Calculations with r2SCAN in the unnamed code supplied the distance to the site's neighbours and change in volume per atom shown here for 11 point defects in crystals that contain silver.

```json
[
  {"crystal": "In3Ag5", "crystal structure": "P-3m1", "defect": "Pb-doped, cell of 32 atoms", "mean distance to neighbours (Å)": 3.036, "change in volume (%)": 1.6},
  {"crystal": "ZnCuAgSnTe4", "crystal structure": "I-4", "defect": "Bi-doped, cell of 32 atoms", "mean distance to neighbours (Å)": 2.985, "change in volume (%)": 0.7},
  {"crystal": "Na2In3AgS6", "crystal structure": "C2/m", "defect": "Sb-doped, cell of 36 atoms", "mean distance to neighbours (Å)": 2.902, "change in volume (%)": 2.5},
  {"crystal": "TiAg", "crystal structure": "P4/nmm", "defect": "V-doped, cell of 32 atoms", "mean distance to neighbours (Å)": 2.846, "change in volume (%)": -0.8},
  {"crystal": "Al2CuAgTe4", "crystal structure": "I-42m", "defect": "Ge-doped, cell of 32 atoms", "mean distance to neighbours (Å)": 2.767, "change in volume (%)": 0.8},
  {"crystal": "CuAgHgSnS4", "crystal structure": "I-4", "defect": "Bi-doped, cell of 32 atoms", "mean distance to neighbours (Å)": 2.638, "change in volume (%)": 1.5},
  {"crystal": "Ag2HgSiTe2Se2", "crystal structure": "C2", "defect": "Al-doped, cell of 32 atoms", "mean distance to neighbours (Å)": 2.601, "change in volume (%)": -0.3},
  {"crystal": "Ga2AgAsSe2", "crystal structure": "I-4m2", "defect": "Zn-doped, cell of 30 atoms", "mean distance to neighbours (Å)": 2.450, "change in volume (%)": -0.4},
  {"crystal": "AgSbS", "crystal structure": "Pnma", "defect": "P-doped, cell of 24 atoms", "mean distance to neighbours (Å)": 2.436, "change in volume (%)": -0.5},
  {"crystal": "In5AgSe4S4", "crystal structure": "P-42m", "defect": "Zn-doped, cell of 28 atoms", "mean distance to neighbours (Å)": 2.416, "change in volume (%)": -2.2},
  {"crystal": "ScZrAgSe4", "crystal structure": "Imma", "defect": "N-doped, cell of 56 atoms", "mean distance to neighbours (Å)": 2.138, "change in volume (%)": -2.0}
]
```

Crystals with a larger change in volume per atom mostly have a larger distance to the site's neighbours as well, though not without exceptions. For Al-doped Ag2HgSiTe2Se2 (change in volume per atom −0.3 %, distance to the site's neighbours 2.601 Å) and V-doped TiAg (change in volume per atom −0.8 %, distance to the site's neighbours 2.846 Å), the tendency fails: the larger change in volume per atom belongs to Al-doped Ag2HgSiTe2Se2, yet its distance to the site's neighbours is smaller. The comparison of Bi-doped CuAgHgSnS4 with Bi-doped ZnCuAgSnTe4 runs against the tendency too: change in volume per atom is 1.5 % for Bi-doped CuAgHgSnS4 and 0.7 % for Bi-doped ZnCuAgSnTe4, so Bi-doped CuAgHgSnS4 has the larger change in volume per atom, but distance to the site's neighbours is 2.638 Å for Bi-doped CuAgHgSnS4 and 2.985 Å for Bi-doped ZnCuAgSnTe4, which makes it smaller for Bi-doped CuAgHgSnS4. Of the entries, 4 contain selenium. Their mean distance to the site's neighbours is 2.401 Å, against 2.801 Å for the remainder. Pb-doped In3Ag5 has the largest distance to the site's neighbours in the table, at 3.036 Å, and N-doped ScZrAgSe4 the smallest, at 2.138 Å.